The data set covers 8 films that contain strontium. For each crystal it gives ionisation energy, electron affinity and minimum direct gap, calculated with HSE06@PBE using GPAW 26.7.0. Geometries were taken from a PBE relaxation done beforehand.

| crystal | crystal structure | film | ionisation energy (eV) | electron affinity (eV) | minimum direct gap (eV) |
|---|---|---|---|---|---|
| SrCd2P2(0001) | P-3m1 | 14.6 Å | 4.62 | 3.2 | 1.38 |
| SrMg2Bi2(11-20) | P-3m1 | 9.7 Å | 4.34 | 3.2 | 1.17 |
| Sr2ZnCdP2F2(100) | – | 8 Å, Cd at the surface | 4.00 | 2.9 | 1.09 |
| SrAgSeF(100) | P4/nmm | 6.3 Å | 4.32 | 2.9 | 1.44 |
| SrZnPF(100) | – | 8 Å, Zn at the surface | 4.38 | 2.4 | 2.00 |
| SrCaGe(001) | Pnma | 9.2 Å | 2.72 | 2.3 | 0.43 |
| SrH2(111) | fluorite | 6.8 Å | 4.98 | 1.8 | 4.04 |
| BaSrCl2F2(110) | Imma | 6.5 Å | 7.53 | 1.3 | 6.28 |

The ionisation energy ranges from 2.72 eV for SrCaGe(001) to 7.53 eV for BaSrCl2F2(110). A larger minimum direct gap tends to go with a higher ionisation energy. Compare SrAgSeF(100) with SrCd2P2(0001). The minimum direct gap of SrAgSeF(100), 1.44 eV, is larger than the 1.38 eV of SrCd2P2(0001). The ionisation energy of SrAgSeF(100), 4.32 eV, is lower than the 4.62 eV of SrCd2P2(0001). This goes against the tendency.